# Fermi velocity and density of states near the Fermi level for crystals of space group I4/mmm

For 13 crystals of space group I4/mmm, the Fermi velocity and density of states near the Fermi level were calculated in VASP at the r2SCAN level and are listed in the table. Before these calculations, all structures had been relaxed with PBE.

| crystal | mean Fermi velocity (×10⁵ m/s) | DOS within 0.2 eV of the Fermi level (states/eV per atom) |
|---|---|---|
| Mn2Ni | 2.502 | 1.16 |
| TaAl2Ni | 2.690 | 0.82 |
| Al2Co | 3.156 | 0.49 |
| Zr2Zn | 3.381 | 0.92 |
| Hf2Cd | 3.419 | 0.61 |
| InCo2Ni | 3.681 | 0.73 |
| MgN2 | 4.292 | 0.51 |
| FeCo2 | 4.431 | 0.68 |
| TiMo2 | 4.813 | 0.78 |
| SrN2 | 5.105 | 0.51 |
| WMo2 | 7.374 | 0.53 |
| NbMo2 | 8.009 | 0.45 |
| ZnAg2 | 11.888 | 0.28 |

Of all entries, Mn2Ni reaches the highest density of states near the Fermi level with 1.16 states/eV per atom, while ZnAg2 stays at 0.28 states/eV per atom, the lowest value listed. Crystals with a higher Fermi velocity mostly have a lower density of states near the Fermi level. Compare TiMo2 and Al2Co: the Fermi velocity of TiMo2 is higher (4.813 ×10⁵ m/s against 3.156 ×10⁵ m/s), while its density of states near the Fermi level of 0.78 states/eV per atom is higher than the 0.49 states/eV per atom of Al2Co. Among the 3 crystals that contain nickel, the density of states near the Fermi level averages 0.90 states/eV per atom. The other crystals average 0.58 states/eV per atom.